# Data set of crystals of two elements with densities of states near the Fermi level

With WC in FLEUR, the densities of states near the Fermi level were calculated for 10 crystals of two elements. The table collects the results. The geometries come from an earlier relaxation with r2SCAN. No calculation is needed for the mean atomic mass, which follows from the formula alone.

| crystal | structure | mean atomic mass (u) | DOS within 0.2 eV of the Fermi level (states/eV per atom) |
|---|---|---|---|
| VN | zinc blende | 32.5 | 1.1 |
| NbB2 | P6/mmm | 38.2 | 0.3 |
| NbN | NiAs type | 53.5 | 0.3 |
| Cu8Ru | I4/mmm | 67.7 | 0.7 |
| Mo3Ge | P6_3/mmc | 90.1 | 0.7 |
| Ni3Pt | Cu3Au type | 92.8 | 1.6 |
| GaSb | R-3m | 95.7 | 0.0 |
| WN | WC type | 98.9 | 0.5 |
| PtRu5 | P-6m2 | 116.7 | 0.9 |
| LiAu8 | I4/mmm | 175.9 | 0.3 |

As far as this table goes, mean atomic mass does not follow density of states near the Fermi level in any clear way. Of all entries, Ni3Pt has the highest density of states near the Fermi level (1.6 states/eV per atom) and GaSb the lowest (0.0 states/eV per atom).